We report the volume per atom and density of states near the Fermi level of 8 crystals of space group P2_1/m. The values were obtained from LDA calculations in CP2K 2026.2.

```
crystal  volume per atom (Å³)  DOS within 0.2 eV of the Fermi level (states/eV per atom)
ZrTe3                   28.10                                                      0.347
ZrTiSi2                 15.62                                                      0.289
Al2Cu                   13.76                                                      0.277
Ge3Sn                   24.48                                                      0.099
Ni2SiGe                 12.07                                                      0.281
SbP2                    20.00                                                      0.392
BiP2                    21.86                                                      0.315
Al2Ni                   12.72                                                      0.440
```

The largest volume per atom in the table belongs to ZrTe3, at 28.10 Å³, and the smallest volume per atom to Ni2SiGe, at 12.07 Å³. The data give no clear sign that the volume per atom depends on the density of states near the Fermi level.